**Calculated maximum atomic spin moment and density of states near the Fermi level: films with (001) faces**

The table lists maximum atomic spin moment and density of states near the Fermi level for 15 films with (001) faces. All values were calculated with LDA in SIESTA. The crystal structures had been relaxed beforehand with PBEsol.

```json
[
  {"crystal": "GaMo4S8(001)", "crystal structure": "F-43m", "film": "14.5 Å", "max. spin moment of an atom (μB)": 0.001, "DOS within 0.2 eV of the Fermi level (states/eV per atom)": 0.5},
  {"crystal": "CoRuSiGe(001)", "crystal structure": "P2_1", "film": "14.1 Å", "max. spin moment of an atom (μB)": 0.502, "DOS within 0.2 eV of the Fermi level (states/eV per atom)": 0.8},
  {"crystal": "V4GaS8(001)", "crystal structure": "F-43m", "film": "14.4 Å", "max. spin moment of an atom (μB)": 0.542, "DOS within 0.2 eV of the Fermi level (states/eV per atom)": 0.7},
  {"crystal": "CoRu3(001)", "crystal structure": "C2/m", "film": "9.1 Å", "max. spin moment of an atom (μB)": 0.618, "DOS within 0.2 eV of the Fermi level (states/eV per atom)": 1.6},
  {"crystal": "VO2(001)", "crystal structure": "rutile", "film": "7.0 Å", "max. spin moment of an atom (μB)": 0.812, "DOS within 0.2 eV of the Fermi level (states/eV per atom)": 0.6},
  {"crystal": "CoRu(001)", "crystal structure": "Cmcm", "film": "11.7 Å", "max. spin moment of an atom (μB)": 1.069, "DOS within 0.2 eV of the Fermi level (states/eV per atom)": 1.5},
  {"crystal": "CoRh2Ru(001)", "crystal structure": "–", "film": "8 Å, Ru at the surface", "max. spin moment of an atom (μB)": 1.070, "DOS within 0.2 eV of the Fermi level (states/eV per atom)": 1.6},
  {"crystal": "AlCoRu(001)", "crystal structure": "Cmcm", "film": "4.2 Å", "max. spin moment of an atom (μB)": 1.193, "DOS within 0.2 eV of the Fermi level (states/eV per atom)": 1.7},
  {"crystal": "CoRh(001)", "crystal structure": "P2/m", "film": "12.6 Å", "max. spin moment of an atom (μB)": 1.699, "DOS within 0.2 eV of the Fermi level (states/eV per atom)": 1.7},
  {"crystal": "Co2Ni3(001)", "crystal structure": "Immm", "film": "6.1 Å", "max. spin moment of an atom (μB)": 1.844, "DOS within 0.2 eV of the Fermi level (states/eV per atom)": 1.3},
  {"crystal": "FeB(001)", "crystal structure": "Pnma", "film": "7.9 Å", "max. spin moment of an atom (μB)": 1.865, "DOS within 0.2 eV of the Fermi level (states/eV per atom)": 0.7},
  {"crystal": "MnFe2(001)", "crystal structure": "Fmmm", "film": "6.0 Å", "max. spin moment of an atom (μB)": 2.115, "DOS within 0.2 eV of the Fermi level (states/eV per atom)": 1.5},
  {"crystal": "MnAlGe(001)", "crystal structure": "P4/nmm", "film": "5.8 Å", "max. spin moment of an atom (μB)": 2.124, "DOS within 0.2 eV of the Fermi level (states/eV per atom)": 0.6},
  {"crystal": "MnSi(001)", "crystal structure": "P2_13", "film": "9.0 Å", "max. spin moment of an atom (μB)": 2.771, "DOS within 0.2 eV of the Fermi level (states/eV per atom)": 0.7},
  {"crystal": "MnFe2Ni3(001)", "crystal structure": "P2/m", "film": "6.1 Å", "max. spin moment of an atom (μB)": 2.823, "DOS within 0.2 eV of the Fermi level (states/eV per atom)": 1.3}
]
```

Sorting the table by the maximum atomic spin moment does not bring the densities of states near the Fermi level into any clear order. The maximum atomic spin moment is largest for MnFe2Ni3(001) (2.823 μB). It is smallest for GaMo4S8(001) (0.001 μB).